## Minimum direct gaps across crystals that contain tellurium

Logged here are 14 crystals that contain tellurium with their minimum direct gaps, computed at the mBJ level using VASP 6.6.1. The crystal structures had been relaxed beforehand with PBEsol. The mean atomic mass given in the table is simply taken from the formula of each crystal.

\begin{tabular}{lrrr}
\hline
crystal & structure & minimum direct gap (eV) & mean atomic mass (u) \\
\hline
ZnBe3Te4 & R3m & 3.05 & 75 \\
Zn6TeSe3S2 & C2 & 2.77 & 68 \\
Sr4Te3Se & Pm-3m & 2.44 & 102 \\
ZnBe2Cd3Te6 & P1 & 2.39 & 99 \\
Zn3Te2Se & I-4m2 & 2.34 & 88 \\
Al2HgTe4 & I-4 & 1.77 & 109 \\
Cd4Te3Se & P-4m2 & 1.72 & 114 \\
Zn3TeSeS & P3m1 & 1.69 & 72 \\
Cd4Te3Se & R3m & 1.50 & 114 \\
YCu3Te3 & R-3 & 1.35 & 95 \\
CdPb3Te2Se2 & R3m & 1.15 & 143 \\
Sc2Sb2Te5Se & Cm & 0.82 & 105 \\
Cd2HgTe2Se & P3m1 & 0.76 & 127 \\
SnPb2TeS2 & Immm & 0.39 & 121 \\
\hline
\end{tabular}

- For minimum direct gap, the extremes are ZnBe3Te4 at 3.05 eV and SnPb2TeS2 at 0.39 eV, the former being the largest and the latter the smallest in the set.
- On the whole, crystals with a larger minimum direct gap have a lower mean atomic mass. The tendency is not without exceptions.
- It does not hold for Sr4Te3Se against Zn3TeSeS: minimum direct gap 2.44 eV against 1.69 eV, but mean atomic mass 102 u against 72 u, so the mean atomic mass of Sr4Te3Se is higher.